**Table of band gap, volume per atom and maximum zone-centre phonon frequency without LO shift for crystals that contain oxygen**

For 13 crystals that contain oxygen, the band gap, volume per atom and maximum zone-centre phonon frequency without LO shift were calculated with vdW-DF-cx using SIESTA. The values are given below.

```
crystal	band gap (eV)	volume per atom (Å³)	max. phonon at Γ, no LO shift (cm⁻¹)
Cu2O (Pn-3m)	0.5	12.87	648
Li2O (Pn-3m)	2.6	12.68	738
SrBi2O6 (P-31m)	0.9	16.62	536
InBrO (Pmmn)	1.9	22.08	601
Ba2Br2O (Ibam)	3.5	30.78	420
Ba2Cl2O (Ibam)	3.7	28.33	433
LiTlSO (P4/nmm)	0.0	16.41	500
Ag2O (Pn-3m)	0.0	17.90	558
WO3 (ReO3 type)	0.4	13.91	585
Ca2O (R-3m)	0.0	20.90	285
LiTaO3 (R-3)	4.4	11.17	777
LaBiS2O (P4/nmm)	0.7	22.71	497
SrHfO3 (cubic perovskite)	3.7	13.97	599
```

The highest maximum zone-centre phonon frequency without LO shift in the table is found for LiTaO3 (777 cm⁻¹), and the lowest maximum zone-centre phonon frequency without LO shift for Ca2O (285 cm⁻¹). A larger volume per atom mostly goes together with a lower maximum zone-centre phonon frequency without LO shift in this table. An exception is found for InBrO and LiTlSO: InBrO has the larger volume per atom of the two (22.08 Å³ against 16.41 Å³), yet its maximum zone-centre phonon frequency without LO shift is higher (601 cm⁻¹ against 500 cm⁻¹). The 3 crystals that contain lithium have a mean maximum zone-centre phonon frequency without LO shift of 672 cm⁻¹. For the remaining crystals it is 516 cm⁻¹.